Effective hole mass, volume per atom and shear modulus for crystals that contain nitrogen

The table below lists the effective hole mass, volume per atom and shear modulus of 9 crystals that contain nitrogen, calculated with PBEsol in the unnamed plane-wave code.

```
crystal,structure,hole mass (mₑ),volume per atom (Å³),shear modulus (GPa)
Si3Ge2SnN8,C2/m,0.647,9.6,187.1
Sc3AlGa2N6,C2/m,0.257,10.3,139.4
Sc2AlN3,Immm,0.405,10.3,159.7
YSc3Al2N6,C2/m,0.356,10.9,138.9
Al3GaInN5,R3m,0.652,11.6,93.6
Al2Ga2InN5,Imm2,0.515,11.7,93.7
PNO,I2_12_12_1,2.072,12.6,52.7
ZrHf2N4,R3m,0.619,13.1,90.8
GaInN2,P3m1,0.143,13.4,71.2
```

The volume per atom ranges from 9.6 Å³ for Si3Ge2SnN8 to 13.4 Å³ for GaInN2. The shear modulus and the volume per atom broadly move in opposite directions. Crystals with a higher shear modulus mostly have a smaller volume per atom. Compare Al2Ga2InN5 with Al3GaInN5. The shear modulus is 93.7 GPa for Al2Ga2InN5 and 93.6 GPa for Al3GaInN5, so it is higher for Al2Ga2InN5, yet the volume per atom of Al2Ga2InN5, 11.7 Å³, is larger than the 11.6 Å³ of Al3GaInN5. Of the crystals listed, 3 contain scandium. Their mean volume per atom is 10.5 Å³, while the others have a mean of 12.0 Å³.